# Calculated maximum atomic spin moment and lattice parameter a of crystals of space group P4/n that contain antimony

Each of the 8 crystals of space group P4/n that contain antimony below appears with its maximum atomic spin moment and lattice parameter a, computed with PBE in VASP 6.6.1.

```
crystal	max. spin moment of an atom (μB)	a (Å)
Zr5MnSb9	3.3	9.03
Zr5CrSb9	3.2	9.06
Hf5CrSb9	3.2	9.05
Sc5FeSb9	2.1	8.96
Zr5CoSb9	0.0	8.90
Sc5NiSb9	0.0	8.90
Ti5CoSb9	0.0	8.69
Ta5NiSb9	0.0	8.71
```

The lattice parameter a ranges from 8.69 Å for Ti5CoSb9 to 9.06 Å for Zr5CrSb9. There is a tendency for the lattice parameter a to be larger where the maximum atomic spin moment is larger. This does not hold for Zr5MnSb9 and Zr5CrSb9. The maximum atomic spin moment of Zr5MnSb9 is larger (3.3 μB against 3.2 μB), while its lattice parameter a is smaller (9.03 Å against 9.06 Å). Taking only the 3 crystals that contain zirconium, the mean lattice parameter a comes to 9.00 Å. The remaining crystals give 8.86 Å.